The transverse speed of sound, elastic constant C12, elastic constant C13 and formation energy of crystals of space group I4/mmm from calculation

For each of 14 crystals of space group I4/mmm, the table gives the transverse speed of sound, elastic constant C12, elastic constant C13 and formation energy as calculated with PBE in the unnamed code.

```
crystal      transverse speed of sound (km/s)  C12 (GPa)  C13 (GPa)  formation energy (eV/atom)
Cs4RbCa2As3                             1.616       14.0        8.2                       −0.53
Na4MgTe2Cl2                             2.058       21.8       16.0                       −1.19
Y2InSn5                                 1.654       31.4       49.9                       −0.44
Y2Ga5In                                 2.226       41.6       39.3                       −0.49
BaO2                                    2.509       55.8       35.3                       −1.88
SrCa2F6                                 3.131       61.1       39.8                       −3.91
Ba3Zr2O7                                3.309       61.4       68.5                       −3.17
Sc4AlN5                                 6.090       64.8      117.0                       −1.69
HfAl3                                   3.614       65.6       50.1                       −0.40
LiAgO                                   2.110       68.5       39.5                       −1.03
Fe4Co3Ni                                2.809       71.0      173.0                       −0.02
TaAl3                                   3.901       96.4       56.1                       −0.32
WGe2                                    3.353      117.8       85.3                        0.07
Zr3NbO8                                 3.993      118.0      114.0                       −3.06
```

The transverse speed of sound is highest for Sc4AlN5 (6.090 km/s) and lowest for Cs4RbCa2As3 (1.616 km/s). The transverse speed of sound and the elastic constant C13 tend to move together in this set: crystals with a higher transverse speed of sound usually have a higher elastic constant C13.

TaAl3 does not follow this: its transverse speed of sound is higher than that of Fe4Co3Ni (3.901 km/s against 2.809 km/s), yet its elastic constant C13 is lower (56.1 GPa against 173.0 GPa). Another exception concerns BaO2 and Y2InSn5: BaO2 has the higher transverse speed of sound (2.509 km/s against 1.654 km/s), yet its elastic constant C13 of 35.3 GPa is lower than the 49.9 GPa of Y2InSn5. For the crystals that contain aluminium, 3 in all, the mean transverse speed of sound comes to 4.535 km/s, against 2.615 km/s for the remaining ones.